**Table of calculated minimum direct gaps for crystals that contain tin**

For 10 crystals that contain tin, the minimum direct gaps given in the table were obtained from optB86b-vdW calculations performed with VASP. Structural relaxation preceded these calculations and was done with PBE. The column of mean atomic masses is derived from the formulas and is not a result of the calculations.

```
crystal      structure  minimum direct gap (eV)  mean atomic mass (u)
Ge2SnTe3        I4/mmm                    0.267                   108
SnPb2S3         P2_1/m                    0.265                   105
Rb2Sn2I3Cl3       Pmmm                    0.224                    90
ZrSnPb2O6       P4/mmm                    2.449                    72
HfSnO4          I4_1md                    2.048                    60
ScSn2BiO6         Imm2                    0.881                    59
Si5GeSn2            Pm                    0.400                    56
Ba2TiSnO6       P4/mmm                    2.005                    54
SnSe2O6           Pa-3                    2.669                    41
Ca2TiSnO6       P4/mmm                    2.425                    34
```

- Across the table, the mean atomic mass generally runs opposite to the minimum direct gap: where the minimum direct gap is larger, the mean atomic mass is usually lower.
- Not all pairs follow the trend. For ZrSnPb2O6, the minimum direct gap is larger than for Si5GeSn2 (2.449 eV against 0.400 eV), while the mean atomic mass of ZrSnPb2O6 (72 u) is higher than that of Si5GeSn2 (56 u).
- Another case of this kind is Ge2SnTe3, whose minimum direct gap of 0.267 eV exceeds the 0.224 eV of Rb2Sn2I3Cl3, yet whose mean atomic mass of 108 u is higher than the corresponding 90 u.
- The minimum direct gap ranges from 0.224 eV for Rb2Sn2I3Cl3 to 2.669 eV for SnSe2O6.